# Calculated maximum shift of a host atom and defect formation energy of selenium vacancies in crystals that contain selenium

The following table contains calculated maximum shift of a host atom and defect formation energy for 9 selenium vacancies in crystals that contain selenium. The calculations were done with PET-OMat-S+D3(BJ) in UPET 0.3.1.

| crystal | crystal structure | defect | max. shift of a host atom (Å) | defect formation energy (eV) |
|---|---|---|---|---|
| ZrHfSe4 | P-3m1 | Se vacancy (next to 3 Hf), cell of 23 atoms | 0.1 | 3.7 |
| Sb2TeSeS | R3m | Se vacancy, cell of 34 atoms | 0.3 | 1.7 |
| Ga4TeSe3 | P3m1 | Se vacancy (site 2 of 3), cell of 31 atoms | 0.3 | 2.9 |
| Ga4Se3S | P3m1 | Se vacancy (site 1 of 3), cell of 31 atoms | 0.3 | 2.8 |
| Zr2SeS3 | P-3m1 | Se vacancy, cell of 35 atoms | 0.3 | 2.7 |
| BiSb3Te4Se2 | Cm | Se vacancy (next to 1 Bi and 5 Sb), cell of 29 atoms | 0.2 | 2.0 |
| Ga3InSe4 | P3m1 | Se vacancy (site 4 of 4), cell of 31 atoms | 0.3 | 3.0 |
| Se | P3_121 | Se vacancy, +3% biaxial strain in the (0001) plane, cell of 26 atoms | 0.5 | 1.2 |
| WMoSe3S | P3m1 | Se vacancy (site 2 of 3), cell of 23 atoms | 0.1 | 3.3 |

Crystals with a higher defect formation energy tend to have a smaller maximum shift of a host atom, although the trend is not without exceptions. For the Se vacancy in Ga4TeSe3 and the Se vacancy in BiSb3Te4Se2, the trend is reversed: the Se vacancy in Ga4TeSe3 has the higher defect formation energy of the two (2.9 eV and 2.0 eV), but the maximum shift of a host atom of the Se vacancy in Ga4TeSe3 (0.3 Å) is larger than that of the Se vacancy in BiSb3Te4Se2 (0.2 Å).